**Crystals of three elements and their calculated mean nearest-neighbour distance, shear modulus and transverse speed of sound**

Calculations with r2SCAN in the unnamed code supply the mean nearest-neighbour distance, shear modulus and transverse speed of sound of 12 crystals of three elements, and these values make up the table below.

```json
[
  {"crystal": "AlCu2Pt (I-4m2)", "mean nearest-neighbour distance (Å)": 2.628, "shear modulus (GPa)": 55.61, "transverse speed of sound (km/s)": 2.23},
  {"crystal": "In2SbP (P-4m2)", "mean nearest-neighbour distance (Å)": 2.656, "shear modulus (GPa)": 26.78, "transverse speed of sound (km/s)": 2.26},
  {"crystal": "HfVMo2 (P2/m)", "mean nearest-neighbour distance (Å)": 2.671, "shear modulus (GPa)": 56.94, "transverse speed of sound (km/s)": 2.30},
  {"crystal": "Ta8NiPt3 (P422)", "mean nearest-neighbour distance (Å)": 2.623, "shear modulus (GPa)": 108.94, "transverse speed of sound (km/s)": 2.53},
  {"crystal": "VWGe (I4mm)", "mean nearest-neighbour distance (Å)": 2.659, "shear modulus (GPa)": 79.93, "transverse speed of sound (km/s)": 2.60},
  {"crystal": "Zr2TeSe (Amm2)", "mean nearest-neighbour distance (Å)": 2.790, "shear modulus (GPa)": 63.65, "transverse speed of sound (km/s)": 2.95},
  {"crystal": "Ta4NbC5 (P-6m2)", "mean nearest-neighbour distance (Å)": 2.265, "shear modulus (GPa)": 132.90, "transverse speed of sound (km/s)": 3.24},
  {"crystal": "Al4Ni3Ru (Im-3m)", "mean nearest-neighbour distance (Å)": 2.509, "shear modulus (GPa)": 87.02, "transverse speed of sound (km/s)": 3.64},
  {"crystal": "Al3CoAg (P3m1)", "mean nearest-neighbour distance (Å)": 2.475, "shear modulus (GPa)": 77.03, "transverse speed of sound (km/s)": 3.77},
  {"crystal": "Ca3SiN (Pm-3m)", "mean nearest-neighbour distance (Å)": 2.590, "shear modulus (GPa)": 42.12, "transverse speed of sound (km/s)": 4.14},
  {"crystal": "SiSnC2 (P3m1)", "mean nearest-neighbour distance (Å)": 1.954, "shear modulus (GPa)": 124.94, "transverse speed of sound (km/s)": 4.81},
  {"crystal": "Si3SnC4 (P-43m)", "mean nearest-neighbour distance (Å)": 1.940, "shear modulus (GPa)": 159.71, "transverse speed of sound (km/s)": 5.96}
]
```

A general tendency may be observed here: the larger the mean nearest-neighbour distance, the lower, as a rule, the shear modulus. Consider, as a counterexample, VWGe and Ca3SiN. The mean nearest-neighbour distance is 2.659 Å for VWGe and 2.590 Å for Ca3SiN, whereas the shear modulus is 79.93 GPa and 42.12 GPa, so the shear modulus of VWGe is higher despite its larger mean nearest-neighbour distance.

With mean nearest-neighbour distances of 2.656 Å and 2.623 Å, In2SbP and Ta8NiPt3 are almost alike in this respect, yet the shear modulus is 26.78 GPa for the one and 108.94 GPa for the other. Of the crystals in the table, Si3SnC4 has the highest shear modulus, at 159.71 GPa, and In2SbP the lowest, at 26.78 GPa. The mean shear modulus is 139.18 GPa among the 3 crystals that contain carbon and 66.45 GPa among the rest.